### A look at minimum optical phonon frequency, formation energy and density of states near the Fermi level in crystals that contain rhodium

Here are 10 crystals that contain rhodium, each with its minimum optical phonon frequency, formation energy and density of states near the Fermi level. The numbers come from calculations with PBE, run in GPAW 26.7.0.

| crystal | structure | min. optical phonon at Γ (cm⁻¹) | formation energy (eV/atom) | DOS within 0.2 eV of the Fermi level (states/eV per atom) |
|---|---|---|---|---|
| CoRh | P3m1 | 93 | 0.0678 | 1.4 |
| Pt2Rh | CdI2 type | 74 | 0.0066 | 1.9 |
| RhW | P4/mmm | 133 | -0.1565 | 0.5 |
| ZnRhIrGe | F-43m | 142 | -0.3252 | 0.5 |
| TaCo2Rh | P4/mmm | 132 | -0.3357 | 0.9 |
| Al4CuRh | I422 | 134 | -0.4221 | 0.4 |
| Al2CuRh | P4/mmm | 124 | -0.6302 | 0.3 |
| Al2CoRh | P4/mmm | 166 | -0.8084 | 0.3 |
| Al2NiRh | P4/mmm | 144 | -0.8330 | 0.4 |
| Al2RhRu | Heusler | 205 | -0.8822 | 0.3 |

The density of states near the Fermi level and the formation energy mostly move together. A higher density of states near the Fermi level usually comes with a higher formation energy. Compare Al2NiRh with Al2CuRh. The density of states near the Fermi level is 0.4 states/eV per atom for Al2NiRh and 0.3 states/eV per atom for Al2CuRh. The formation energy is -0.8330 eV/atom for Al2NiRh and -0.6302 eV/atom for Al2CuRh. So Al2NiRh has the higher density of states near the Fermi level but the lower formation energy.